Calculated surface energy, work function and density of states near the Fermi level of films that contain copper

This table gives the surface energy, work function and density of states near the Fermi level of 13 films that contain copper, as obtained from PBE calculations carried out in CP2K.

```json
[
  {"crystal": "TiCu(11-20)", "crystal structure": "WC type", "film": "8.1 Å", "surface energy (J/m²)": 1.518, "work function (eV)": 3.2, "DOS within 0.2 eV of the Fermi level (states/eV per atom)": 1.2},
  {"crystal": "Al6CuPt2(100)", "crystal structure": "I4/mmm", "film": "4.2 Å", "surface energy (J/m²)": 1.349, "work function (eV)": 4.3, "DOS within 0.2 eV of the Fermi level (states/eV per atom)": 0.6},
  {"crystal": "BaNiCuAs2(100)", "crystal structure": "I-4m2", "film": "4.2 Å", "surface energy (J/m²)": 0.596, "work function (eV)": 4.4, "DOS within 0.2 eV of the Fermi level (states/eV per atom)": 0.6},
  {"crystal": "Al6Cu2Ru(10-10)", "crystal structure": "P-3m1", "film": "10.6 Å", "surface energy (J/m²)": 1.495, "work function (eV)": 4.5, "DOS within 0.2 eV of the Fermi level (states/eV per atom)": 0.5},
  {"crystal": "CuRh(11-20)", "crystal structure": "WC type", "film": "4.0 Å", "surface energy (J/m²)": 1.889, "work function (eV)": 4.5, "DOS within 0.2 eV of the Fermi level (states/eV per atom)": 1.4},
  {"crystal": "AlCu3(001)", "crystal structure": "Pmmn", "film": "9.0 Å", "surface energy (J/m²)": 1.305, "work function (eV)": 4.5, "DOS within 0.2 eV of the Fermi level (states/eV per atom)": 0.3},
  {"crystal": "Al3NiCu(11-20)", "crystal structure": "P3m1", "film": "4.1 Å", "surface energy (J/m²)": 1.375, "work function (eV)": 4.6, "DOS within 0.2 eV of the Fermi level (states/eV per atom)": 0.5},
  {"crystal": "Fe2CoCu(110)", "crystal structure": "Pmmm", "film": "6.2 Å", "surface energy (J/m²)": 1.992, "work function (eV)": 4.6, "DOS within 0.2 eV of the Fermi level (states/eV per atom)": 1.2},
  {"crystal": "CoCu(100)", "crystal structure": "C2/m", "film": "4.1 Å", "surface energy (J/m²)": 1.551, "work function (eV)": 4.7, "DOS within 0.2 eV of the Fermi level (states/eV per atom)": 0.9},
  {"crystal": "Cu2PdPt(010)", "crystal structure": "C2/m", "film": "8.2 Å", "surface energy (J/m²)": 1.757, "work function (eV)": 4.7, "DOS within 0.2 eV of the Fermi level (states/eV per atom)": 0.8},
  {"crystal": "CuAu(010)", "crystal structure": "C2/m", "film": "5.5 Å", "surface energy (J/m²)": 1.115, "work function (eV)": 4.7, "DOS within 0.2 eV of the Fermi level (states/eV per atom)": 0.3},
  {"crystal": "CuS2(100)", "crystal structure": "Pnnm", "film": "11.8 Å", "surface energy (J/m²)": 0.407, "work function (eV)": 5.2, "DOS within 0.2 eV of the Fermi level (states/eV per atom)": 0.4},
  {"crystal": "CuPt(110)", "crystal structure": "P4/mmm", "film": "5.9 Å", "surface energy (J/m²)": 1.798, "work function (eV)": 5.3, "DOS within 0.2 eV of the Fermi level (states/eV per atom)": 1.0}
]
```

The highest surface energy in the table belongs to Fe2CoCu(110), with 1.992 J/m², and the lowest surface energy to CuS2(100), with 0.407 J/m². In most cases, a higher density of states near the Fermi level goes together with a higher surface energy. The trend does not hold for TiCu(11-20) and Cu2PdPt(010). Although TiCu(11-20) has the higher density of states near the Fermi level of the two (1.2 states/eV per atom against 0.8 states/eV per atom), its surface energy is lower than that of Cu2PdPt(010) (1.518 J/m² against 1.757 J/m²). The comparison of Al6CuPt2(100) with Al6Cu2Ru(10-10) gives a further counterexample. The density of states near the Fermi level is higher for Al6CuPt2(100) (0.6 states/eV per atom) than for Al6Cu2Ru(10-10) (0.5 states/eV per atom), while the surface energy is lower for Al6CuPt2(100) (1.349 J/m²) than for Al6Cu2Ru(10-10) (1.495 J/m²).